Below you'll find mean nearest-neighbour distance and formation energy of 7 crystals that contain yttrium, as calculated with PET-OMat-S in UPET 0.3.1. Keep in mind that the mean atomic mass is simply worked out from the formula.

```
crystal	mean atomic mass (u)	mean nearest-neighbour distance (Å)	formation energy (eV/atom)
Y2MgTe4 (P-6m2)	102	2.891	-1.0324
YCu5 (P6/mmm)	68	2.570	-0.1973
YZnPb (Imma)	120	2.994	-0.2560
YRu2Ge2 (I4/mmm)	87	2.602	-0.6359
Y5Pt2Bi (I4/mcm)	130	3.010	-0.9351
YP2 (Pnma)	50	2.625	-0.9643
YScC3N6 (Cm)	23	1.420	-0.8148
```

Y5Pt2Bi has the largest mean nearest-neighbour distance here (3.010 Å), and YScC3N6 the smallest (1.420 Å). By and large, the mean atomic mass is higher for crystals whose mean nearest-neighbour distance is larger. Not every crystal follows the trend. For YP2 the mean nearest-neighbour distance is 2.625 Å, larger than the 2.570 Å of YCu5, and still its mean atomic mass (50 u) is lower than that of YCu5 (68 u).